We ran MACE-MPA-0 calculations in MACE on 7 crystals that contain selenium, and what you see in the table are the resulting bulk modulus and longitudinal speed of sound.

| crystal | structure | bulk modulus (GPa) | longitudinal speed of sound (km/s) |
|---|---|---|---|
| Ge2Sn2Te3Se | Cm | 26.29 | 2.708 |
| Pb8Te6SeS | P-1 | 39.56 | 2.943 |
| Cd4Te2SeS | P3m1 | 37.79 | 3.256 |
| AgTe2Se | I4/mmm | 50.19 | 3.317 |
| MnIn2AgSeS3 | Cm | 44.29 | 3.585 |
| Zr4HfSe10 | R-3m | 81.42 | 4.528 |
| Mg6TeSeO12 | R-3 | 131.24 | 7.424 |

A crystal with a higher bulk modulus here usually also has a higher longitudinal speed of sound, though it isn't a strict rule. Not every crystal fits, though. Pb8Te6SeS has a bulk modulus of 39.56 GPa against 37.79 GPa for Cd4Te2SeS, but its longitudinal speed of sound, at 2.943 km/s, is lower than the 3.256 km/s of Cd4Te2SeS. The 3 crystals that contain sulfur have a mean bulk modulus of 40.55 GPa, and the rest have one of 72.28 GPa. Among these crystals, Mg6TeSeO12 has the highest bulk modulus, 131.24 GPa, while Ge2Sn2Te3Se has the lowest, 26.29 GPa.